# Calculated distance to the site's neighbours and change in volume per atom for point defects in crystals that contain sulfur

The table lists the distance to the site's neighbours and change in volume per atom of 11 point defects in crystals that contain sulfur, calculated with PBE+D3(BJ) in VASP.

```
crystal	crystal structure	defect	mean distance to neighbours (Å)	change in volume (%)
GeSn4Se5S5	P3m1	8.33% Bi	2.835	0.702
In4Se3S	P3m1	6.25% Pb, +1% biaxial strain in the (0001) plane	2.804	1.015
ZrSn4Se2S8	P3m1	8.33% Bi	2.782	0.902
HfSnS4	P3m1	25% P	2.688	-1.656
MoSeS	P3m1	8.33% Br	2.628	0.051
Ga2SeS	P3m1	Sb-doped, cell of 48 atoms	2.589	0.017
TiSeS	P3m1	Cl-doped, cell of 27 atoms	2.533	0.132
Al4Te2SeS	P3m1	Zn-doped, cell of 32 atoms	2.500	-1.615
TaWS4	P-6m2	6.25% P, +1% biaxial strain in the (0001) plane	2.455	-0.184
Sn4TeS7	P3m1	25% Al	2.434	-6.498
WMoSe2S2	P-6m2	P-doped, cell of 24 atoms	2.430	-0.898
```

Of all entries, GeSn4Se5S5 with 8.33% Bi reaches the largest distance to the site's neighbours (2.835 Å) and P-doped WMoSe2S2 the smallest (2.430 Å). Where the distance to the site's neighbours is larger, the change in volume per atom is usually larger too. HfSnS4 with 25% P and Cl-doped TiSeS run against this tendency: HfSnS4 with 25% P has the larger distance to the site's neighbours (2.688 Å against 2.533 Å), yet its change in volume per atom is smaller, -1.656 % against 0.132 %. Sn4TeS7 with 25% Al and P-doped WMoSe2S2 match closely in distance to the site's neighbours (2.434 Å, 2.430 Å) yet not in change in volume per atom (-6.498 %, -0.898 %).